**Densities of states near the Fermi level computed for a set of crystals that contain silicon**

This table gives computed densities of states near the Fermi level for 11 crystals that contain silicon. The calculations used PBE as implemented in GPAW. The geometries come from an earlier relaxation with PBEsol. We list the mean atomic mass for reference. It derives from the formula, not from the calculations.

| crystal | mean atomic mass (u) | DOS within 0.2 eV of the Fermi level (states/eV per atom) |
|---|---|---|
| ZnSiSbAs (R3m) | 72.54 | 0.050 |
| SiGeSn (Imm2) | 73.14 | 0.082 |
| SiC (NiAs type) | 20.05 | 0.117 |
| TiSiGeC (P3m1) | 40.15 | 0.127 |
| Si3Sn5 (P3m1) | 84.73 | 0.164 |
| Ni3RuSi3Ge (Pm) | 54.25 | 0.230 |
| CoNi3Si3Ge (Pm) | 48.99 | 0.277 |
| Ta2WSi6 (C222) | 79.36 | 0.285 |
| TaSi3C4 (P3m1) | 39.16 | 0.350 |
| Ni6Si2B (P-62m) | 46.57 | 0.439 |
| NbNiSi2Ge2 (C2) | 58.84 | 0.692 |

No systematic dependence of the density of states near the Fermi level on the mean atomic mass appears in these data.

These calculations do not show whether all of these crystals can be made. Some exist only on paper.